### Calculated band gap, ionisation energy and electron affinity for sheets that contain tellurium

The band gap, ionisation energy and electron affinity given here for 8 sheets that contain tellurium are results of PBE+D3(BJ) calculations carried out with CP2K.

```
crystal            form  band gap (eV)  ionisation energy (eV)  electron affinity (eV)
Bi2Te2S        3 layers            0.5                    4.92                   4.455
BiSb5Te9   single layer            0.7                    4.13                   3.401
Sb2Te3     single layer            0.8                    5.00                   4.247
Bi4Sb2Te9  single layer            0.8                    4.31                   3.547
BiSb7Te12  single layer            0.8                    4.08                   3.310
GaInTeSe       2 layers            0.9                    5.13                   4.251
In2TeS     single layer            1.6                    5.24                   3.623
Li2TeO3        2 layers            3.3                    5.34                   2.084
```

The ionisation energy mostly increases along with the band gap. This does not hold for BiSb7Te12 and Bi2Te2S. The band gap of BiSb7Te12 is larger, 0.8 eV against 0.5 eV, while its ionisation energy is lower, 4.08 eV against 4.92 eV.